## Crystals that contain cadmium, effective electron masses

I calculated the effective electron masses of 9 crystals that contain cadmium with PBEsol, using GPAW 26.7.0, and collected the results in the table below. The structures used here had already been relaxed with r2SCAN. Unlike the other columns, the mean atomic mass needs no calculation beyond the formula.

```
crystal             electron mass (mₑ)  mean atomic mass (u)
CaCdH2Cl2O2 (P3m1)                0.44                  32.2
Sc2Cd3SnO8 (Cm)                   0.29                  48.1
Cd4TeSe2S (P-42m)                 0.05                  95.9
Cd2PbSe3 (P3m1)                   0.20                 111.5
ZnCd3Te4 (Pm)                     0.06                 114.1
CdPbTe2 (P3m1)                    0.33                 143.7
CdPbSe2 (P3m1)                    0.35                 119.4
Mg3ZnBe2Cd2S8 (P2)                0.22                  39.9
Cd4TeSeS2 (Cm)                    0.07                  90.0
```

In this table I see no clear relation between the mean atomic mass and the effective electron mass. The mean effective electron mass comes to 0.13 mₑ over the 4 crystals that contain tellurium, and to 0.30 mₑ over all others. The effective electron mass is largest for CaCdH2Cl2O2, at 0.44 mₑ, and smallest for Cd4TeSe2S, at 0.05 mₑ.